## Computed mean nearest-neighbour distance and lattice parameter c across crystals of the WC type

Calculated with PBEsol in VASP, the mean nearest-neighbour distance and lattice parameter c of 9 crystals of the WC type are collected in the table below.

| crystal | mean nearest-neighbour distance (Å) | c (Å) |
|---|---|---|
| AlIn | 3.0980 | 5.13 |
| HfTi | 2.9652 | 4.77 |
| TiNb | 2.8721 | 4.83 |
| AgAu | 2.8560 | 4.76 |
| NbCu | 2.7262 | 4.61 |
| RuOs | 2.6517 | 4.28 |
| MnRu | 2.5248 | 4.52 |
| FeRu | 2.5058 | 4.01 |
| YN | 2.4381 | 3.02 |

Of all entries, AlIn has the largest lattice parameter c at 5.13 Å, while YN has the smallest at 3.02 Å. As a general tendency, a larger lattice parameter c goes with a larger mean nearest-neighbour distance in this table. One exception: TiNb has the larger lattice parameter c (4.83 Å against 4.77 Å for HfTi), yet its mean nearest-neighbour distance (2.8721 Å) is smaller than that of HfTi (2.9652 Å).